This entry collects minimum direct gaps of 14 crystals of space group P6_3/mmc. We calculated everything with r2SCAN, using VASP. The crystal structures were relaxed beforehand with PBE. For the mean atomic mass, the formula is all we need, so it isn't a result of the calculations.

| crystal | mean atomic mass (u) | minimum direct gap (eV) |
|---|---|---|
| C | 12.0 | 5.18 |
| MgO | 20.2 | 3.90 |
| YScO3 | 36.4 | 3.67 |
| Zn2Al2O5 | 29.4 | 2.53 |
| AlAuO2 | 64.0 | 2.24 |
| Cs2Pt | 153.6 | 2.01 |
| Zn2In2O5 | 48.9 | 1.16 |
| InCuO2 | 52.6 | 0.98 |
| K3P | 37.1 | 0.64 |
| KLiTe2 | 75.3 | 0.31 |
| CsLiTe2 | 98.8 | 0.28 |
| BaZrS3 | 64.9 | 0.27 |
| RbLiTe2 | 86.9 | 0.26 |
| NaLiTe2 | 71.3 | 0.20 |

The minimum direct gap of C is largest in the table at 5.18 eV, while that of NaLiTe2 is smallest at 0.20 eV. There is a general tendency for a larger minimum direct gap to come with a lower mean atomic mass. Compare Cs2Pt with BaZrS3: minimum direct gap is 2.01 eV and 0.27 eV, mean atomic mass is 153.6 u and 64.9 u. So Cs2Pt has the larger minimum direct gap but the higher mean atomic mass. Where only one element changes down a group, the minimum direct gap goes up at some steps and down at others: NaLiTe2 0.20 eV, KLiTe2 0.31 eV, RbLiTe2 0.26 eV, CsLiTe2 0.28 eV.